**Films with (100) faces: minimum direct gap, ionisation energy and electron affinity**

For 14 films with (100) faces, the minimum direct gap, ionisation energy and electron affinity were calculated with PBE0@PBE using GPAW 26.7.0. The results are collected in the following table. Prior to these calculations, all structures had been relaxed using LDA.

```
crystal,crystal structure,film,minimum direct gap (eV),ionisation energy (eV),electron affinity (eV)
Li2Bi2Se3S(100),Imm2,14.0 Å,1.9,5.5,3.7
IrSbS(100),Pmn2_1,3.8 Å,1.5,5.6,4.2
Ga2InAs3(100),Imm2,4.1 Å,3.0,5.9,3.0
HfO2(100),P4_2/nmc,5.3 Å,4.8,6.0,1.2
LiAgS(100),Cmcm,6.8 Å,3.9,6.1,2.3
Al2InAs3(100),I-4m2,4.1 Å,3.2,6.1,3.1
ZrHfO4(100),Pmmn,7.1 Å,6.2,7.3,1.1
ZnO(100),P4_2/mnm,8.3 Å,3.7,7.5,3.8
InHO2(100),Pmn2_1,8.1 Å,4.1,7.9,3.8
AlGaO3(100),C2/m,11.5 Å,5.9,8.5,2.6
HfGeO4(100),Cmmm,9.7 Å,3.3,9.3,6.0
SiGeO4(100),Pmn2_1,5.5 Å,5.8,9.8,4.1
CO2(100),P4_12_12,9.9 Å,7.3,9.8,2.5
ZnHgF4(100),Cmmm,14.0 Å,4.3,10.0,5.6
```

Of the crystals in the table, ZnHgF4(100) has the highest ionisation energy (10.0 eV) and Li2Bi2Se3S(100) the lowest (5.5 eV). A higher ionisation energy generally goes together with a larger minimum direct gap in this table. The tendency does not hold for HfGeO4(100) and HfO2(100). Although the ionisation energy of HfGeO4(100) is higher (9.3 eV, compared with 6.0 eV), its minimum direct gap of 3.3 eV is smaller than the 4.8 eV of HfO2(100). Another exception concerns ZnHgF4(100) and ZrHfO4(100). Of the two, ZnHgF4(100) has the higher ionisation energy, 10.0 eV as opposed to 7.3 eV. Its minimum direct gap, however, is smaller than that of ZrHfO4(100), at 4.3 eV against 6.2 eV. The 3 crystals that contain sulfur have a mean ionisation energy of 5.7 eV, the remaining ones a mean of 8.0 eV.